### Films with (100) faces that contain arsenic: calculated surface energy and mean nearest-neighbour distance

The following table gives calculated values for the surface energy and mean nearest-neighbour distance of 6 films with (100) faces that contain arsenic. The calculations were carried out in SevenNet with SevenNet-0.

```
crystal          crystal structure    film  surface energy (J/m²)  mean nearest-neighbour distance (Å)
NaAs(100)               P2_12_12_1  14.8 Å                   0.29                                 2.73
Ga5Sb4As(100)                 Imm2   4.3 Å                   0.30                                 2.56
Al3Ga2As5(100)                Imm2   6.1 Å                   0.58                                 2.44
Al6SbAs2P3(100)                 C2  18.0 Å                   0.71                                 2.40
MnCoAs2(100)                Pmn2_1   6.9 Å                   1.17                                 2.30
TaNbAsP(100)                  Imm2   8.3 Å                   1.92                                 2.52
```

Broadly speaking, the surface energy decreases as the mean nearest-neighbour distance increases in this set, so that a larger mean nearest-neighbour distance generally means a lower surface energy. The tendency does not hold for every pair. Compare TaNbAsP(100) and Al6SbAs2P3(100): TaNbAsP(100) has the larger mean nearest-neighbour distance (2.52 Å against 2.40 Å), while its surface energy is higher (1.92 J/m² against 0.71 J/m²). Of the crystals in the table, TaNbAsP(100) has the highest surface energy, 1.92 J/m², and NaAs(100) has the lowest, 0.29 J/m².